## Crystals that contain oxygen: density and minimum optical phonon frequency

Below are the density and minimum optical phonon frequency of 7 crystals that contain oxygen. We calculated them with LDA, using CP2K.

| crystal | density (g/cm³) | min. optical phonon at Γ (cm⁻¹) |
|---|---|---|
| AlCuO2 (P4/mmm) | 5.09 | -353 |
| MgGeO3 (P4mm) | 4.43 | -62 |
| BiO2 (C2/c) | 9.58 | 57 |
| SnPbBi2O6 (R-3) | 8.92 | 67 |
| ZnSnO2 (P2_1/m) | 6.24 | 69 |
| CdSn3O4 (Amm2) | 6.75 | 72 |
| CaZnO2 (P-4m2) | 4.58 | 182 |

Sorting by minimum optical phonon frequency does not sort by density. In this set they seem unrelated. The highest density belongs to BiO2, with 9.58 g/cm³. The lowest density belongs to MgGeO3, with 4.43 g/cm³.

In this table, a negative frequency stands for an imaginary one. An imaginary frequency means the structure is not stable in this form.